In this example, the unnamed code and r2SCAN were used to calculate the change in volume per atom, maximum gap near the Fermi level, maximum atomic spin moment and distance to the site's neighbours for 14 tin-doped crystals, and the results are collected in the table below.

| crystal | crystal structure | defect | change in volume (%) | max. gap near the Fermi level (eV) | max. spin moment of an atom (μB) | mean distance to neighbours (Å) |
|---|---|---|---|---|---|---|
| BeTe | zinc blende | Sn-doped, cell of 54 atoms | 0.11 | 1.273 | 0.335 | 2.5104 |
| NbAlO4 | Pbcn | Sn-doped, cell of 48 atoms | 2.34 | 2.974 | 0.353 | 2.0372 |
| LiRuBi2O6 | P2_1/c | Sn-doped, cell of 40 atoms | -0.11 | 0.263 | 1.650 | 2.3623 |
| Ga2SeS2 | I4_1md | Sn-doped, cell of 30 atoms | 2.07 | 1.068 | 0.222 | 2.6236 |
| K2Al2Sb2O7 | P-3m1 | Sn-doped, cell of 26 atoms | 1.09 | 2.373 | 0.105 | 1.9560 |
| Na3VO4 | I-42m | Sn-doped, cell of 32 atoms | 3.04 | 3.843 | 0.201 | 1.9539 |
| Li2TaNbO6 | R3 | Sn-doped, cell of 40 atoms | 0.61 | 3.856 | 0.199 | 2.0528 |
| Y2O3 | C2/m | Sn-doped, cell of 30 atoms | 0.50 | 1.839 | 0.170 | 2.4548 |
| LaAsO4 | I4_1/a | Sn-doped, cell of 24 atoms | 3.22 | 4.411 | 0.146 | 1.9554 |
| PbSb2S3O3 | Cm | Sn-doped, cell of 27 atoms | 0.65 | 1.412 | 0.307 | 2.0888 |
| Cs2AlAgCl6 | Fm-3m | Sn-doped, cell of 40 atoms | 3.41 | 2.120 | 0.208 | 2.6102 |
| SrAlGaS4 | P4/nbm | Sn-doped, cell of 28 atoms | 1.58 | 2.270 | 0.185 | 2.5418 |
| AlGaBi2O6 | R3 | Sn-doped, cell of 40 atoms | -0.67 | 1.409 | 0.155 | 2.2995 |
| LuVO4 | I4_1/a | Sn-doped, cell of 24 atoms | 2.74 | 2.735 | 0.145 | 1.9538 |

One trend stands out: when the maximum gap near the Fermi level is larger, the distance to the site's neighbours is in most cases smaller. Exceptions do occur, such as Sn-doped Cs2AlAgCl6 compared with Sn-doped LiRuBi2O6. With 2.120 eV against 0.263 eV, Sn-doped Cs2AlAgCl6 has the larger maximum gap near the Fermi level, but its distance to the site's neighbours (2.6102 Å) is larger than that of Sn-doped LiRuBi2O6 (2.3623 Å). Another counterexample comes from Sn-doped SrAlGaS4 and Sn-doped AlGaBi2O6. If you look at the maximum gap near the Fermi level, Sn-doped SrAlGaS4 has the larger value (2.270 eV against 1.409 eV). Now look at the distance to the site's neighbours. Here Sn-doped SrAlGaS4 has 2.5418 Å and Sn-doped AlGaBi2O6 has 2.2995 Å, so the distance to the site's neighbours of Sn-doped SrAlGaS4 is larger than that of Sn-doped AlGaBi2O6. A quick scan shows that the maximum gap near the Fermi level ranges from 0.263 eV for Sn-doped LiRuBi2O6 up to 4.411 eV for Sn-doped LaAsO4.